**Formation energy and density of crystals of space group Pm-3m**

8 crystals of space group Pm-3m with their formation energy and density, calculated with PBEsol in the unnamed code. Mean atomic mass follows from the formula, not from the calculations.

```
crystal  formation energy (eV/atom)  density (g/cm³)  mean atomic mass (u)
Lu4PN3                       −1.549             10.8                    97
ZrIn3N4                      −0.206              8.0                    61
La4O                         −1.170              7.2                   114
V8Co3Ni                       0.404              6.5                    54
Y4O                          −1.145              5.3                    74
Ga3InP4                      −0.017              5.3                    56
Sc4O                         −1.164              3.6                    39
Ca3GeS                       −0.977              2.7                    45
```

Of all entries, Lu4PN3 has the highest density and Ca3GeS the lowest density, with 10.8 g/cm³ and 2.7 g/cm³. Crystals with a higher density mostly have a higher mean atomic mass.

Against the trend, V8Co3Ni has a higher density than Y4O, 6.5 g/cm³ against 5.3 g/cm³, while its mean atomic mass of 54 u is lower than the 74 u of Y4O. Y4O has heavier atoms than V8Co3Ni yet is less dense. The reason is the volume per atom, 23.236 Å³ against 13.783 Å³. Density rises steadily along Sc4O 3.6 g/cm³, Y4O 5.3 g/cm³, La4O 7.2 g/cm³, where one element moves down its group.